Point defects in crystals that contain silicon: maximum shift of a host atom and gap between filled and empty levels

We calculated the maximum shift of a host atom and gap between filled and empty levels of 7 point defects in crystals that contain silicon. The method was PBEsol, and the program was VASP 6.6.1.

| crystal | crystal structure | defect | max. shift of a host atom (Å) | gap between filled and empty levels (eV) |
|---|---|---|---|---|
| Si3As4 | P-43m | As-on-Si antisite, cell of 28 atoms | 0.139 | 0.0 |
| SiGe3 | R-3m | Ge-on-Si antisite, cell of 32 atoms | 0.042 | 0.2 |
| SiGe4SnN8 | C2/m | Si-on-Ge antisite (6-fold site), cell of 28 atoms | 0.072 | 1.5 |
| OsSi | R3 | Si vacancy (4-fold site), +1% biaxial strain in the (111) plane, cell of 31 atoms | 0.116 | 0.0 |
| Hf2SiGeO8 | I-4 | Ge-on-Hf antisite (site 2 of 2), cell of 24 atoms | 0.077 | 1.8 |
| Si3Sn | P3m1 | Si vacancy (next to 1 Si and 3 Sn), cell of 35 atoms | 0.445 | 0.0 |
| SnSiO4 | Cmmm | O vacancy (next to 1 Si and 2 Sn), +2% biaxial strain in the (001) plane, cell of 23 atoms | 0.213 | 2.1 |

Of all crystals listed, the Si vacancy in Si3Sn has the largest maximum shift of a host atom (0.445 Å). The Ge-on-Si antisite in SiGe3 has the smallest maximum shift of a host atom (0.042 Å). Maximum shift of a host atom and gap between filled and empty levels show no clear relation in this table. Splitting the table helps here. The 3 crystals that contain germanium average 0.064 Å in maximum shift of a host atom, and the rest average 0.228 Å.